### On the elastic constant C33, Young's modulus and elastic constant C44 of crystals that contain phosphorus

Collected below are the elastic constant C33, Young's modulus and elastic constant C44 of 13 crystals that contain phosphorus, obtained from MACE-MPA-0 calculations carried out with MACE 0.3.16.

<table>
<tr><th>crystal</th><th>structure</th><th>C33 (GPa)</th><th>Young's modulus (GPa)</th><th>C44 (GPa)</th></tr>
<tr><td>Al3In3AsP5</td><td>P3m1</td><td>144</td><td>89.4</td><td>30.4</td></tr>
<tr><td>Al5SbP4</td><td>I-4</td><td>124</td><td>108.8</td><td>56.6</td></tr>
<tr><td>CaGeBP</td><td>P4/nmm</td><td>90</td><td>55.9</td><td>17.2</td></tr>
<tr><td>YPbPTe</td><td>P4/mmm</td><td>130</td><td>65.7</td><td>14.3</td></tr>
<tr><td>VCo2MoP4</td><td>P-6m2</td><td>339</td><td>266.4</td><td>145.3</td></tr>
<tr><td>Zr2Ru2AsP</td><td>P-6</td><td>307</td><td>236.6</td><td>94.5</td></tr>
<tr><td>La4P2S3</td><td>P-6m2</td><td>99</td><td>52.1</td><td>15.7</td></tr>
<tr><td>B2AsPO8</td><td>I-4</td><td>121</td><td>107.5</td><td>52.9</td></tr>
<tr><td>GaIn5As5P</td><td>P3m1</td><td>100</td><td>58.8</td><td>19.5</td></tr>
<tr><td>Al2In5As5P2</td><td>R3m</td><td>112</td><td>65.7</td><td>21.4</td></tr>
<tr><td>MgCdSi2P4</td><td>I-4</td><td>86</td><td>82.1</td><td>41.6</td></tr>
<tr><td>B2PN</td><td>P3m1</td><td>484</td><td>236.3</td><td>87.2</td></tr>
<tr><td>InB6Sb5P2</td><td>R3m</td><td>46</td><td>41.0</td><td>3.8</td></tr>
</table>

A higher elastic constant C44 generally goes along with a higher Young's modulus in this table. The tendency is not without exceptions. Thus CaGeBP has a higher elastic constant C44 than YPbPTe (17.2 GPa against 14.3 GPa), yet its Young's modulus is lower: 55.9 GPa compared with 65.7 GPa. The highest Young's modulus in the table, 266.4 GPa, belongs to VCo2MoP4, whereas InB6Sb5P2 has the lowest, 41.0 GPa.